Calculated defect formation energy and maximum shift of a host atom of point defects in crystals that contain titanium

This section turns to 13 point defects in crystals that contain titanium, whose defect formation energy and maximum shift of a host atom were computed with MACE-MPA-0 as implemented in MACE and are listed in the table that follows.

```
crystal      crystal structure                                                                              defect  defect formation energy (eV)  max. shift of a host atom (Å)
TiTaAl4                   Imma                                                 Ti-on-Ta antisite, cell of 24 atoms                        -0.621                           0.01
TiTaNb2N4                 P3m1                                 N vacancy (next to 3 Nb and 3 Ta), cell of 31 atoms                         3.317                           0.02
Ti6Al5Ga                  C2/m                                          Al vacancy (site 1 of 3), cell of 35 atoms                         2.611                           0.02
Ti4H5                    P-42m                                           H vacancy (site 2 of 3), cell of 35 atoms                         1.050                           0.07
ZrHfTi4N6                 C2/m                                          N vacancy (next to 6 Ti), cell of 23 atoms                         2.689                           0.08
Ti3Co20B6                Fm-3m                                   B-on-Co antisite (14-fold site), cell of 29 atoms                         1.169                           0.16
Ti3Ta3Al2C4               P3m1                                                    C interstitial, cell of 49 atoms                         0.752                           0.20
HfTi3O8                   C2/m                                           O vacancy (site 3 of 3), cell of 35 atoms                         4.043                           0.31
Mg2TiGeO6                   R3                                                   Cu interstitial, cell of 41 atoms                         3.096                           0.33
BaTiO3                    Cmm2  O vacancy (5-fold site), +2.4% biaxial strain in the (110) plane, cell of 39 atoms                         4.736                           0.36
Hf2TiSiO8                 Cmm2                                           O vacancy (site 2 of 4), cell of 23 atoms                         5.104                           0.36
TiCrC2                    R-3m                                                    C interstitial, cell of 29 atoms                         2.758                           0.48
Zr2HfTiO8                I-42m                                                        Zr vacancy, cell of 23 atoms                        13.933                           1.51
```

The maximum shift of a host atom and the defect formation energy broadly move together in this set, so that crystals with a larger maximum shift of a host atom mostly show a higher defect formation energy as well. An exception can be seen in the C interstitial in Ti3Ta3Al2C4 compared with the N vacancy in TiTaNb2N4, since the C interstitial in Ti3Ta3Al2C4 has a larger maximum shift of a host atom (0.20 Å as opposed to 0.02 Å) but a lower defect formation energy (0.752 eV as opposed to 3.317 eV). The largest maximum shift of a host atom in the table is found for the Zr vacancy in Zr2HfTiO8, namely 1.51 Å, and the smallest for the Ti-on-Ta antisite in TiTaAl4, namely 0.01 Å. Here the defects carry no charge, and their energies are defined with respect to atoms exchanged with the pure elements.